## Band gap and ionisation energy for a set of single layers

For 6 single layers, the table gives band gap and ionisation energy. The values come from LDA calculations that I run in SIESTA. I relaxed the crystal structures beforehand with r2SCAN, a different method from the one behind these values.

\begin{tabular}{lrr}
\hline
crystal & band gap (eV) & ionisation energy (eV) \\
\hline
ZrPt2Se2S4 & 1.12 & 6.1 \\
In6Se5S & 1.44 & 6.0 \\
Ga2TeS & 1.42 & 5.7 \\
Ga6Se5S & 1.91 & 5.9 \\
Al6Se5S & 1.87 & 5.8 \\
Pt3Se2S4 & 1.60 & 6.3 \\
\hline
\end{tabular}

Pt3Se2S4 has the highest ionisation energy in the table, 6.3 eV, and Ga2TeS the lowest, 5.7 eV. Sorting by band gap does not bring the ionisation energy into any clear order in this set.